Here are 10 crystals that contain titanium with their maximum zone-centre phonon frequency without LO shift, Debye temperature and bulk modulus. The values were calculated with PET-OMat-S, using UPET 0.3.1.

| crystal | structure | max. phonon at Γ, no LO shift (cm⁻¹) | elastic Debye temperature (K) | bulk modulus (GPa) |
|---|---|---|---|---|
| Ti2TaVO8 | Pmmm | 770.70 | 575.5 | 203.28 |
| Ti4NbN5 | Immm | 560.89 | 763.7 | 277.13 |
| Hf2Ti2NbN5 | R3m | 546.49 | 575.0 | 266.44 |
| HfTi7Si8 | Pm | 446.28 | 569.3 | 145.38 |
| ZrTiSi2 | Pmn2_1 | 410.18 | 547.8 | 140.02 |
| Zr2TiPdSi4 | Pm | 397.09 | 391.8 | 136.14 |
| TiAl6W | P4/mmm | 364.58 | 516.8 | 121.22 |
| Ti2TaAl12Mo | P4/mmm | 359.76 | 554.9 | 115.34 |
| Ti2TaAlRu4 | P4/mmm | 357.93 | 451.6 | 211.23 |
| TiTaNbMo3 | Cmm2 | 222.02 | 286.3 | 197.52 |

The Debye temperature is highest for Ti4NbN5 (763.7 K) and lowest for TiTaNbMo3 (286.3 K). On the whole, the maximum zone-centre phonon frequency without LO shift goes up with the Debye temperature: where the Debye temperature is higher, the maximum zone-centre phonon frequency without LO shift is mostly higher too. Compare Ti2TaAl12Mo with Zr2TiPdSi4: the Debye temperature is 554.9 K for Ti2TaAl12Mo and 391.8 K for Zr2TiPdSi4, so Ti2TaAl12Mo has the higher Debye temperature. Even so, its maximum zone-centre phonon frequency without LO shift of 359.76 cm⁻¹ is lower than the 397.09 cm⁻¹ of Zr2TiPdSi4.